**Computed elastic constant C44, elastic constant C12 and shear modulus across crystals of space group R3m**

In this experiment the elastic constant C44, elastic constant C12 and shear modulus of 11 crystals of space group R3m were computed with PET-OMAD-S, and UPET was used for all runs. The table collects the results.

| crystal | C44 (GPa) | C12 (GPa) | shear modulus (GPa) |
|---|---|---|---|
| ZrMoCN | 180.3 | 169.32 | 145.01 |
| AgPtRh3 | 73.7 | 166.30 | 97.04 |
| ZrHf2N4 | 109.4 | 133.75 | 122.04 |
| Zr2Ti2CN3 | 176.6 | 130.50 | 148.68 |
| ZrSiGeC | 10.2 | 96.62 | 20.34 |
| BaZnGaPt | 10.6 | 64.45 | 20.37 |
| InCuTeS | 14.9 | 50.52 | 14.73 |
| Mg3CdSeS3 | 13.3 | 43.70 | 15.38 |
| InCdAsS | 17.3 | 41.05 | 21.05 |
| ZnIn4As4S | 20.9 | 38.48 | 24.08 |
| Zn4CdTe5 | 18.3 | 31.58 | 20.61 |

The elastic constant C44 spans from 10.2 GPa for ZrSiGeC to 180.3 GPa for ZrMoCN. As a rule, where the elastic constant C44 is higher, the shear modulus is higher too. The tendency does not hold for InCuTeS compared with ZrSiGeC. With 14.9 GPa its elastic constant C44 is higher than the 10.2 GPa of ZrSiGeC, while its shear modulus of 14.73 GPa is lower than 20.34 GPa.